For 8 films with (110) faces I computed the band gap and ionisation energy with revPBE. The calculations were carried out in SIESTA, and the table summarizes the results.

| crystal | crystal structure | film | band gap (eV) | ionisation energy (eV) |
|---|---|---|---|---|
| Ga2SbAs(110) | – | 8 Å, Sb at the surface | 0.5 | 3.973 |
| GaAs(110) | – | 8 Å, As at the surface | 1.1 | 4.650 |
| CuInS2(110) | I-42d | 5.9 Å | 1.1 | 5.225 |
| TiO2(110) | C2/m | 10.7 Å | 2.7 | 7.094 |
| CdBiS2Br(110) | C2/m | 7.8 Å | 2.0 | 6.080 |
| Ga2AsP(110) | – | 8 Å, P at the surface | 1.1 | 4.894 |
| BeTe(110) | zinc blende | 5.9 Å | 1.1 | 5.452 |
| BP(110) | zinc blende | 8.0 Å | 0.7 | 5.626 |

I observe a general tendency for the band gap to be larger in crystals whose ionisation energy is higher, with some exceptions. An exception is BP(110): its ionisation energy of 5.626 eV is higher than that of GaAs(110) (4.650 eV), but its band gap is smaller, 0.7 eV compared with 1.1 eV. The calculated ionisation energy is lowest for Ga2SbAs(110), with 3.973 eV, and highest for TiO2(110), with 7.094 eV. Splitting the table, the 3 crystals that contain gallium average 4.506 eV in ionisation energy, while the others average 5.895 eV.